Calculated electron affinity and minimum direct gap of films with (010) faces

Below are 10 films with (010) faces. Their electron affinity and minimum direct gap were computed at the PBEsol level with GPAW with local orbitals. All crystal structures had been optimized with r2SCAN before the calculations.

| crystal | crystal structure | film | electron affinity (eV) | minimum direct gap (eV) |
|---|---|---|---|---|
| HfTiS4(010) | Cmmm | 8.4 Å | 5.934 | 0.330 |
| PbTe(010) | NiAs type | 7.7 Å | 4.051 | 0.645 |
| Ge6TeSe5(010) | Cm | 17.8 Å | 4.150 | 0.653 |
| Ge2BiSbTe5(010) | Cm | 6.1 Å | 3.620 | 0.925 |
| ZnCd2Te2Se(010) | Imm2 | 8.8 Å | 4.080 | 1.177 |
| Cd3SeS2(010) | Imm2 | 12.6 Å | 4.624 | 1.231 |
| Zn5Te4Se(010) | Cm | 6.4 Å | 3.618 | 1.887 |
| In4AsP3(010) | Cm | 4.2 Å | 3.479 | 2.007 |
| ScOF(010) | P2_1/c | 5.1 Å | 1.173 | 2.782 |
| CaH2(010) | Pnma | 7.1 Å | 1.512 | 3.226 |

There is a general trend between the electron affinity and the minimum direct gap. It is not strict, but a larger electron affinity mostly means a smaller minimum direct gap. An example against the trend is Cd3SeS2(010) compared with PbTe(010). With 4.624 eV against 4.051 eV, Cd3SeS2(010) has the larger electron affinity. Its minimum direct gap, however, is larger: 1.231 eV against 0.645 eV. Of all the crystals, HfTiS4(010) has the largest electron affinity, with 5.934 eV. At the other end stands ScOF(010), with 1.173 eV.